This table lists the layer spacing and minimum direct gap of 9 sheets that contain molybdenum. All values were calculated with LDA in CP2K.

| crystal | form | layer spacing (Å) | minimum direct gap (eV) |
|---|---|---|---|
| MoAsF | 2 layers | 5.917 | 0.936 |
| MoS2 | turned 180°, S over a hollow | 5.993 | 1.843 |
| Mo3Se2S4 | 2 layers | 6.159 | 1.456 |
| MoSe2 | parallel, Se over Mo | 6.372 | 1.546 |
| Mo4Te2SeS5 | 2 layers | 6.481 | 0.743 |
| Mo2TeSe3 | 2 layers | 6.590 | 1.004 |
| MoTeSe | turned 180°, Te over Mo | 6.658 | 0.831 |
| Mo2Te3Se | 2 layers | 6.806 | 1.076 |
| MoTe2 | parallel, Te over Te | 7.753 | 1.138 |

- In this table, the layer spacing and the minimum direct gap show no clear relation.
- The largest minimum direct gap belongs to MoS2 (1.843 eV). The smallest minimum direct gap belongs to Mo4Te2SeS5 (0.743 eV).
- The 5 crystals that contain tellurium have a mean minimum direct gap of 0.958 eV. For the others the mean is 1.445 eV.